# Table of volume per atom and band gap for crystals of space group Pmmn

The table below gives the volume per atom and band gap for 14 crystals of space group Pmmn, all of them calculated with optB88-vdW in SIESTA 5.4.2.

\begin{tabular}{lrr}
\hline
crystal & volume per atom (Å³) & band gap (eV) \\
\hline
NiPdSi2 & 13.50 & 0.00 \\
Ag3Sn & 19.59 & 0.00 \\
CaCu2O3 & 12.34 & 0.00 \\
ZnCu2O3 & 10.41 & 0.00 \\
NiSi & 11.97 & 0.00 \\
NiSBr & 20.31 & 0.00 \\
Sb2O3 & 16.74 & 0.76 \\
MgCdO2 & 11.61 & 1.08 \\
AlIO & 20.00 & 1.88 \\
HfBrN & 21.25 & 2.06 \\
HfTiO4 & 10.63 & 2.24 \\
MgZnO2 & 9.81 & 2.45 \\
CaMgO2 & 11.86 & 4.26 \\
AlClO & 15.15 & 5.45 \\
\hline
\end{tabular}

I see no systematic connection between the band gap and the volume per atom in these data.